Calculated formation energy, mean nearest-neighbour distance, effective electron mass and band gap for crystals that contain barium

The table below lists the formation energy, mean nearest-neighbour distance, effective electron mass and band gap of 11 crystals that contain barium, calculated with r2SCAN in VASP 6.6.1.

```
crystal        structure  formation energy (eV/atom)  mean nearest-neighbour distance (Å)  electron mass (mₑ)  band gap (eV)
BaSrHfGeO6         F-43m                       -3.12                                2.115                 0.4            4.9
Ba3Hf2SnO9         P-3m1                       -3.35                                2.247                 0.8            4.9
BaSrSi      half-Heusler                       -0.42                                3.394                 1.1            0.4
BaSrHfTiO6         F-43m                       -3.58                                2.164                 0.7            2.9
BaCd2AsP            P4mm                       -0.64                                2.770                 0.2            0.7
BaMgI2F2              Cm                       -2.84                                2.414                 0.9            3.1
Ba3WO6               R-3                       -2.91                                2.152                 1.0            3.4
BaSrPt2O6          P-6m2                       -1.68                                2.187                 0.9            2.0
BaHfAl2O6          I-42m                       -3.23                                2.013                 1.6            3.9
BaSrO4              Pmmn                       -2.13                                1.876                 0.6            3.0
Ba3Pb2O7          I4/mmm                       -2.15                                2.303                 0.3            0.6
```

As a rule, the band gap goes down as the formation energy goes up, though not in every case. BaSrHfGeO6 does not fit this tendency. Its formation energy is higher than that of BaSrHfTiO6 (-3.12 eV/atom against -3.58 eV/atom), yet its band gap is larger (4.9 eV against 2.9 eV). Likewise, BaSrPt2O6 does not follow the pattern relative to Ba3Pb2O7. Its formation energy is higher (-1.68 eV/atom, compared with -2.15 eV/atom for Ba3Pb2O7), and yet its band gap of 2.0 eV is larger than the value of 0.6 eV for Ba3Pb2O7. Although the formation energy is almost the same for BaSrO4 and Ba3Pb2O7, at -2.13 eV/atom and -2.15 eV/atom, the band gap differs clearly: 3.0 eV against 0.6 eV.